The following table summarises refractive index at 193 nm, density and volume per atom for 7 crystals that contain niobium. The values were computed in VASP at the HSE06 level.

```
crystal	refractive index at 193 nm	density (g/cm³)	volume per atom (Å³)
LiNbO3 (P4mm)	2.965	3.9	12.45
Li3NbO4 (I-43m)	2.942	4.0	9.21
NaNbO3 (P4mm)	2.625	4.4	12.34
Rb2KNb3O9 (P3m1)	2.524	5.2	13.41
NbTlF8 (Amm2)	1.874	5.3	13.97
K2TaNbO6 (R3m)	2.314	5.8	12.77
AgNbO3 (P4mm)	2.358	6.6	12.48
```

The refractive index at 193 nm is highest for LiNbO3, with 2.965, and lowest for NbTlF8, with 1.874. Crystals with a higher refractive index at 193 nm tend to have a lower density, though not without exceptions. An exception is seen for AgNbO3 and NbTlF8: AgNbO3 has the higher refractive index at 193 nm of the two (2.358 against 1.874), yet its density is higher (6.6 g/cm³ against 5.3 g/cm³).